Computed values for crystals that contain oxygen: volume per atom and density

Calculations with vdW-DF-cx in VASP give the volume per atom and density shown here. The set holds 8 crystals that contain oxygen. Unlike the other columns, the mean atomic mass needs no calculation. The formula gives it.

```
crystal                   volume per atom (Å³)  mean atomic mass (u)  density (g/cm³)
TiO (WC type)                              9.5                    32             5.58
SiO2 (P6_422)                             13.9                    20             2.40
NiO (rock salt)                            8.8                    37             7.05
Ca3PbO (Pm-3m)                            22.2                    69             5.13
TiO2 (P4_2/mnm)                           10.4                    27             4.25
KNbO3 (cubic perovskite)                  12.7                    36             4.69
CoO (WC type)                              9.0                    37             6.91
BPO4 (I-4)                                10.5                    18             2.80
```

The volume per atom and the density tend to move in opposite directions in this table. A crystal with a larger volume per atom will most often have a lower density. A few may break the pattern. Not every pair follows the trend. For Ca3PbO the volume per atom is 22.2 Å³ and the density is 5.13 g/cm³. For BPO4 they are 10.5 Å³ and 2.80 g/cm³. So Ca3PbO has the larger volume per atom, but its density is higher. The volume per atom of Ca3PbO is larger than that of BPO4. Still, Ca3PbO is denser. This is fully explained by mass. The mean atomic mass is 69 u for Ca3PbO and 18 u for BPO4. In this set, Ca3PbO has the largest volume per atom: 22.2 Å³. NiO lies at the other end, with 8.8 Å³.